# Calculated maximum gap near the Fermi level and defect formation energy of point defects in crystals that contain silicon

We calculated the maximum gap near the Fermi level and defect formation energy of 10 point defects in crystals that contain silicon at the r2SCAN level with GPAW. The values are listed in the table below.

```
crystal    crystal structure                                             defect  max. gap near the Fermi level (eV)  defect formation energy (eV)
SiC                     P3m1                   F interstitial, cell of 41 atoms                               2.037                         2.228
Si13Ge3                  R3m  Si-on-Ge antisite (site 3 of 3), cell of 32 atoms                               0.674                         0.035
Si3Ge3N8                 P-6                Si-on-Ge antisite, cell of 28 atoms                               3.898                        −2.523
Si4SnC5                  R3m  Sn-on-Si antisite (site 1 of 4), cell of 40 atoms                               1.096                         2.513
Si5GeN8                   Pm         Si vacancy (site 2 of 5), cell of 27 atoms                               3.053                        11.930
Si5Ge                   Imm2                  Ge interstitial, cell of 31 atoms                               0.724                         4.475
Ge2SiN4               P2_1/m          N vacancy (site 3 of 4), cell of 27 atoms                               1.034                         3.030
Sr2Si                   Pnma                   H interstitial, cell of 25 atoms                               0.820                         0.352
Si5SnC6                   C2                   C interstitial, cell of 37 atoms                               0.930                         5.803
SiGeSn2O8               C2/m                Ge-on-Sn antisite, cell of 36 atoms                               2.071                         0.154
```

The maximum gap near the Fermi level ranges from 0.674 eV for the Si-on-Ge antisite in Si13Ge3 to 3.898 eV for the Si-on-Ge antisite in Si3Ge3N8. We find no consistent trend linking the defect formation energy to the maximum gap near the Fermi level among the entries listed. A mean maximum gap near the Fermi level of 2.662 eV is found for the 3 crystals that contain nitrogen, and a mean of 1.193 eV for all others.

Only neutral defects were treated, with the pure elements taken as the source and sink of exchanged atoms.